# Films that contain oxygen: calculated ionisation energy and minimum direct gap

The table below lists the ionisation energy and minimum direct gap of 6 films that contain oxygen, calculated with PBE+U in VASP. Before these calculations, all structures were relaxed with PBEsol.

```
crystal         crystal structure    film  ionisation energy (eV)  minimum direct gap (eV)
ZnCdO2(100)                Pmn2_1  10.2 Å                     6.0                    1.018
Mg2ZnO3(11-20)              P-3m1   9.0 Å                     4.9                    1.656
ZnO(10-10)               wurtzite  11.2 Å                     6.2                    1.449
TiO2(110)                I4_1/amd   8.0 Å                     6.9                    3.169
ZnSnO3(001)                  C2/m   5.9 Å                     7.6                    2.164
V2O5(010)                    Pmmn  17.5 Å                     6.6                    1.905
```

Of all entries, TiO2(110) shows the largest minimum direct gap and ZnCdO2(100) the smallest, with values of 3.169 eV and 1.018 eV. A crystal with a larger minimum direct gap usually also has a higher ionisation energy, with some exceptions. Mg2ZnO3(11-20) and ZnCdO2(100) run against this tendency. Mg2ZnO3(11-20) has the larger minimum direct gap of the two (1.656 eV and 1.018 eV), while its ionisation energy is lower (4.9 eV and 6.0 eV).